**Films that contain iridium compared by work function and net spin moment per atom**

Calculated values only: work function and net spin moment per atom of 8 films that contain iridium, obtained with Quantum ESPRESSO at the PBEsol level.

| crystal | crystal structure | film | work function (eV) | net moment per atom (μB) |
|---|---|---|---|---|
| Mn2IrGe(110) | F-43m | 4.1 Å | 4.375 | 2.0 |
| FeCoIr(0001) | – | 12 Å, Ir at the surface | 5.317 | 1.3 |
| Co3Ir2(0001) | – | 10 Å, Ir at the surface | 5.479 | 1.1 |
| Co3IrRu(110) | I4mm | 3.7 Å | 5.051 | 1.1 |
| CoIrRu(0001) | – | 13 Å, Co at the surface | 4.965 | 0.6 |
| CoPt2Ir(010) | – | 8 Å, Co at the surface | 5.104 | 0.6 |
| Ir2Ru3O10(001) | – | 8 Å, Ir at the surface | 4.848 | 0.0 |
| Ir3Ru3Se2O10(010) | – | 10 Å, Se at the surface | 5.152 | 0.0 |

Plotted against each other, net spin moment per atom and work function show no clear pattern for these crystals. Averaged over the 4 crystals that contain ruthenium, the net spin moment per atom is 0.4 μB, against 1.2 μB for the rest.